### Work function and mean nearest-neighbour distance across films with (10-10) faces that contain nitrogen

For 14 films with (10-10) faces that contain nitrogen we calculated the work function and mean nearest-neighbour distance with PBEsol in VASP, and the table collects those values.

| crystal | crystal structure | film | work function (eV) | mean nearest-neighbour distance (Å) |
|---|---|---|---|---|
| MgSiN2(10-10) | R-3m | 6.5 Å | 4.7 | 1.893 |
| GaInN2(10-10) | R-3m | 5.4 Å | 4.5 | 1.951 |
| ZrV2N3(10-10) | P-3m1 | 7.8 Å | 4.4 | 1.966 |
| Ti3CN2(10-10) | P-3m1 | 7.8 Å | 3.9 | 1.972 |
| ZrTiN2(10-10) | R-3m | 4.5 Å | 3.9 | 1.993 |
| HfTi2CN2(10-10) | P-3m1 | 8.0 Å | 4.1 | 2.024 |
| Ta3W2N5(10-10) | – | 8 Å, W at the surface | 4.6 | 2.059 |
| HfTiN2(10-10) | P-3m1 | 5.3 Å | 4.0 | 2.078 |
| Zr2NbN3(10-10) | P-3m1 | 8.3 Å | 3.7 | 2.117 |
| TaN(10-10) | NiAs type | 5.0 Å | 4.6 | 2.123 |
| TaMoN2(10-10) | P-3m1 | 7.5 Å | 4.5 | 2.124 |
| NbN(10-10) | – | 10 Å, Nb at the surface | 3.8 | 2.151 |
| Ta3Mo3As2N4(10-10) | – | 8 Å, As at the surface | 4.9 | 2.211 |
| ZrN(10-10) | – | 8 Å, N at the surface | 4.0 | 2.231 |

The mean nearest-neighbour distance spans from 1.893 Å for MgSiN2(10-10) up to 2.231 Å for ZrN(10-10). If you try to match mean nearest-neighbour distance against work function, nothing systematic comes out here. For Zr2NbN3(10-10) and TaN(10-10) the mean nearest-neighbour distance hardly differs (2.117 Å and 2.123 Å), while the work function clearly does (3.7 eV and 4.6 eV).